Calculated maximum shift of a host atom and maximum atomic spin moment for arsenic interstitials

The following maximum shift of a host atom and maximum atomic spin moment of 6 arsenic interstitials were calculated with VASP 6.6.1 at the PBE level.

```
crystal     crystal structure                             defect  max. shift of a host atom (Å)  max. spin moment of an atom (μB)
CaFe2As2               I4/mmm  As interstitial, cell of 26 atoms                          0.606                             0.846
Al4SbAs2P                  Pm  As interstitial, cell of 33 atoms                          0.855                             0.243
Al5GaAs4P2                 Cm  As interstitial, cell of 37 atoms                          1.091                             0.170
In2AsP                  P-4m2  As interstitial, cell of 33 atoms                          1.161                             0.159
InAs              zinc blende  As interstitial, cell of 33 atoms                          1.364                             0.145
In2SbAs                 P-4m2  As interstitial, cell of 33 atoms                          1.290                             0.131
```

In general, the maximum shift of a host atom is smaller where the maximum atomic spin moment is larger. The As interstitial in InAs and the As interstitial in In2SbAs go against this tendency: the As interstitial in InAs has the larger maximum atomic spin moment (0.145 μB against 0.131 μB), yet its maximum shift of a host atom is larger (1.364 Å against 1.290 Å). The As interstitial in InAs has the largest maximum shift of a host atom in the table (1.364 Å), and the As interstitial in CaFe2As2 has the smallest maximum shift of a host atom (0.606 Å). The 3 crystals that contain indium have a mean maximum shift of a host atom of 1.272 Å, the others one of 0.851 Å.